Crystals of space group P4/mmm that contain oxygen and their calculated formation energy and lattice parameter a

Gathered in the table are 8 crystals of space group P4/mmm that contain oxygen, together with their formation energy and lattice parameter a as calculated with VASP using RPBE.

| crystal | formation energy (eV/atom) | a (Å) |
|---|---|---|
| LaYAl2O6 | -3.0438 | 3.7914 |
| LaLu2YO6 | -2.8938 | 4.2362 |
| ZrHfPb2O6 | -2.3522 | 4.2010 |
| ZrHfSn2O6 | -2.2303 | 4.1813 |
| HfTiSn2O6 | -2.1379 | 4.0934 |
| HfRuSn2O6 | -1.4646 | 4.0798 |
| BaCa2PbO | -1.2939 | 5.1054 |
| SrFeCO2 | -0.6863 | 4.1094 |

The lattice parameter a spans the range from 3.7914 Å for LaYAl2O6 to 5.1054 Å for BaCa2PbO. Across the table, the lattice parameter a and the formation energy appear largely unrelated. HfTiSn2O6 and SrFeCO2 have nearly the same lattice parameter a, 4.0934 Å and 4.1094 Å, but clearly different formation energies, -2.1379 eV/atom and -0.6863 eV/atom.